This table contains 13 point defects in crystals that contain iron together with their outward shift of the neighbours, maximum shift of a host atom and defect formation energy. None of the values were taken from elsewhere, since I calculated all of them with PBEsol in the unnamed plane-wave code.

| crystal | crystal structure | defect | mean outward shift of neighbours (Å) | max. shift of a host atom (Å) | defect formation energy (eV) |
|---|---|---|---|---|---|
| MnAlFe2 | Heusler | Fe-on-Mn antisite, cell of 32 atoms | 0.00 | 0.0 | 0.4 |
| FeCo | P2_1/m | Fe-on-Co antisite, cell of 32 atoms | 0.00 | 0.0 | -0.1 |
| FeNi | P4/mmm | Ni-on-Fe antisite, cell of 32 atoms | -0.01 | 0.0 | 0.1 |
| FeNiB | Ima2 | Ni-on-Fe antisite, cell of 24 atoms | 0.00 | 0.0 | -0.1 |
| FeCo2Pt | Pmmm | Fe-on-Pt antisite, cell of 32 atoms | -0.04 | 0.0 | 0.4 |
| FeNiPt2 | P4/mmm | Pt-on-Fe antisite, cell of 32 atoms | 0.04 | 0.1 | 0.5 |
| Mn2FeCuO6 | R3 | Fe-on-Cu antisite, cell of 40 atoms | -0.07 | 0.1 | -0.4 |
| Fe12PdPt3 | I4/mmm | Pt vacancy (site 1 of 2), cell of 31 atoms | -0.07 | 0.1 | 2.9 |
| Fe2NiPt | Cmmm | Pt vacancy, cell of 31 atoms | -0.06 | 0.1 | 2.7 |
| MnFe6Co | Amm2 | Mn vacancy, cell of 31 atoms | -0.05 | 0.1 | 2.2 |
| KFeF3 | I4/mcm | K vacancy, cell of 29 atoms | 0.05 | 0.1 | 1.9 |
| Li2FeCl4 | Cmmm | Li vacancy, cell of 27 atoms | 0.04 | 0.1 | 2.2 |
| Sr2Fe2Se2OF2 | I4/mmm | Sr vacancy, cell of 35 atoms | 0.23 | 0.3 | 4.9 |

The defect formation energy ranges from -0.4 eV for the Fe-on-Cu antisite in Mn2FeCuO6 to 4.9 eV for the Sr vacancy in Sr2Fe2Se2OF2. In general I found that a larger maximum shift of a host atom goes together with a higher defect formation energy, but not in every case. For the Fe-on-Cu antisite in Mn2FeCuO6 and the Fe-on-Mn antisite in MnAlFe2, the relation is reversed. The maximum shift of a host atom of the Fe-on-Cu antisite in Mn2FeCuO6 is larger (0.1 Å against 0.0 Å), but its defect formation energy is lower (-0.4 eV against 0.4 eV). All defects I considered are neutral. Their energies refer to atoms exchanged with the pure elements.